## Crystals with the spinel structure and their computed lattice parameter a and lattice thermal conductivity at 300 K

I calculated the lattice parameter a and lattice thermal conductivity at 300 K of 13 crystals with the spinel structure with PET-OMAD-S, using UPET 0.3.1, and put the results in the table below. The average atomic mass is fixed by the formula, so it doesn't depend on the calculations.

```
crystal	mean atomic mass (u)	a (Å)	lattice thermal conductivity at 300 K (W/(m K))
ZnGa2O4	38	8.345	21
Mg2TiO4	23	8.380	27
MgAl2O4	20	8.112	30
Na2MoO4	29	9.106	2
Mg2SnO4	33	8.585	26
Al2CdS4	42	10.249	7
Al2HgS4	55	10.265	3
ZnAl2S4	35	9.972	12
ZnIn2O4	51	8.929	16
Mg2SiO4	20	8.086	30
K2MoO4	34	9.889	1
Li2MoO4	25	8.393	2
ZnAl2O4	26	8.097	25
```

As a rough trend, the entries with a larger lattice parameter a also have a higher mean atomic mass. It doesn't hold for every pair. For Na2MoO4 I get a lattice parameter a of 9.106 Å and a mean atomic mass of 29 u, for ZnGa2O4 a lattice parameter a of 8.345 Å and a mean atomic mass of 38 u, so Na2MoO4 has the larger lattice parameter a but its mean atomic mass is lower. I get a mean lattice parameter a of 10.162 Å for the 3 crystals that contain sulfur and 8.592 Å for all others.